Calculated formation energy and lattice parameter a of crystals of space group P-62m

The following table contains calculated formation energy and lattice parameter a for 16 crystals of space group P-62m. The calculations were done with rev-vdW-DF2 in VASP. The mean atomic mass in the table is not a result of the calculations but follows directly from the chemical formula.

```
crystal       mean atomic mass (u)  formation energy (eV/atom)  a (Å)
AlB5N6                          14                      -1.168  4.536
B6PN5                           14                      -0.885  4.569
ScB5N6                          15                      -1.058  4.633
B6AsN5                          17                      -0.721  4.622
B6P5N                           19                      -0.076  5.375
ScBN2                           21                      -0.949  5.257
InB5N6                          21                      -0.775  4.658
B6SbN5                          21                      -0.374  4.741
GaBN2                           27                      -0.612  4.947
GaPN2                           32                       0.157  5.533
Ga5BN6                          37                      -0.302  5.377
InBN2                           38                      -0.144  5.272
BSbN2                           40                       0.337  5.437
GaInN2                          53                       0.158  5.873
Nb2WMo3Se6S6                    74                      -0.911  5.698
Mo6As5P                         82                      -0.293  5.761
```

The formation energy and the lattice parameter a mostly rise together in this table: a higher formation energy usually goes with a larger lattice parameter a. This does not hold for B6SbN5 and Nb2WMo3Se6S6. Although the formation energy of B6SbN5 is higher (-0.374 eV/atom compared with -0.911 eV/atom), its lattice parameter a of 4.741 Å is smaller than the 5.698 Å of Nb2WMo3Se6S6. For the series B6PN5 -0.885 eV/atom, B6AsN5 -0.721 eV/atom, B6SbN5 -0.374 eV/atom, in which a single element moves down its group, I find a formation energy that increases at each step.